# A table of bulk modulus, elastic constant C44 and formation energy for crystals that contain tellurium

In this example, VASP 6.6.1 and PBE+D3(BJ) were used to calculate the bulk modulus, elastic constant C44 and formation energy for 13 crystals that contain tellurium, and the results are collected in the table below.

<table>
<tr><th>crystal</th><th>structure</th><th>bulk modulus (GPa)</th><th>C44 (GPa)</th><th>formation energy (eV/atom)</th></tr>
<tr><td>InTe</td><td>P-6m2</td><td>23.5</td><td>11.11</td><td>-0.27</td></tr>
<tr><td>W2Mo2TeS7</td><td>P3m1</td><td>62.8</td><td>21.87</td><td>-0.86</td></tr>
<tr><td>BeTe</td><td>wurtzite</td><td>61.8</td><td>34.44</td><td>-0.29</td></tr>
<tr><td>Mg3Te2Se</td><td>P3m1</td><td>40.6</td><td>10.40</td><td>-0.92</td></tr>
<tr><td>InBiTeSe2</td><td>R3m</td><td>37.2</td><td>10.55</td><td>-0.35</td></tr>
<tr><td>AsPTe2Se</td><td>R3m</td><td>45.4</td><td>28.28</td><td>0.01</td></tr>
<tr><td>LaAlTe3</td><td>P3m1</td><td>29.4</td><td>12.74</td><td>-0.83</td></tr>
<tr><td>HgPb2TeS2</td><td>P3m1</td><td>26.8</td><td>13.25</td><td>-0.33</td></tr>
<tr><td>Mo2Te3Se</td><td>P3m1</td><td>50.1</td><td>27.45</td><td>-0.35</td></tr>
<tr><td>Zn3Te2Se</td><td>P3m1</td><td>52.8</td><td>20.73</td><td>-0.45</td></tr>
<tr><td>CdTe</td><td>zinc blende</td><td>40.2</td><td>17.85</td><td>-0.35</td></tr>
<tr><td>Sb2Te2ICl</td><td>P3m1</td><td>24.1</td><td>12.30</td><td>-0.44</td></tr>
<tr><td>ScBiTe2S</td><td>R3m</td><td>44.9</td><td>32.75</td><td>-0.88</td></tr>
</table>

Next, compare bulk modulus and elastic constant C44. In this table, a higher bulk modulus usually goes along with a higher elastic constant C44. Not every pair follows it. Compare Mg3Te2Se and HgPb2TeS2: the bulk modulus of Mg3Te2Se is 40.6 GPa, that of HgPb2TeS2 is 26.8 GPa, but for the elastic constant C44 we find 10.40 GPa for Mg3Te2Se and 13.25 GPa for HgPb2TeS2, so the elastic constant C44 of Mg3Te2Se is lower. For a further exception, take W2Mo2TeS7 and ScBiTe2S. You would expect W2Mo2TeS7, with the higher bulk modulus of 62.8 GPa against 44.9 GPa, to follow the trend. Its elastic constant C44, however, is lower: 21.87 GPa for W2Mo2TeS7 compared with 32.75 GPa for ScBiTe2S. Among these crystals, BeTe has the highest elastic constant C44 (34.44 GPa). The lowest value, 10.40 GPa, is found for Mg3Te2Se. Even with almost the same bulk modulus, 62.8 GPa for W2Mo2TeS7 and 61.8 GPa for BeTe, these two crystals differ clearly in elastic constant C44, at 21.87 GPa and 34.44 GPa.